# Crystals of space group Cmmm: calculated mean nearest-neighbour distance and Drude plasma energy

This table contains 8 crystals of space group Cmmm. Their mean nearest-neighbour distance and Drude plasma energy were computed in the unnamed code with r2SCAN.

```
crystal  mean nearest-neighbour distance (Å)  Drude plasma energy (eV)
V5Ir                                   2.540                      5.20
WMo                                    2.729                      7.93
Nb3Ag                                  2.781                      5.62
CuPt3                                  2.723                      7.48
Nb3Pd                                  2.773                      6.05
TiCo2Mo                                2.589                      5.61
AgW3                                   2.723                      6.03
IrRuO4                                 1.948                      3.47
```

A tendency is seen for the Drude plasma energy to rise with the mean nearest-neighbour distance: a larger mean nearest-neighbour distance mostly goes with a higher Drude plasma energy. An exception is found in Nb3Ag and CuPt3: the mean nearest-neighbour distance of Nb3Ag is larger (2.781 Å against 2.723 Å), yet its Drude plasma energy is lower (5.62 eV against 7.48 eV). The Drude plasma energy ranges from 3.47 eV for IrRuO4 to 7.93 eV for WMo. The mean nearest-neighbour distance of WMo, 2.729 Å, is close to that of AgW3, 2.723 Å. The Drude plasma energy, however, is 7.93 eV for WMo and 6.03 eV for AgW3.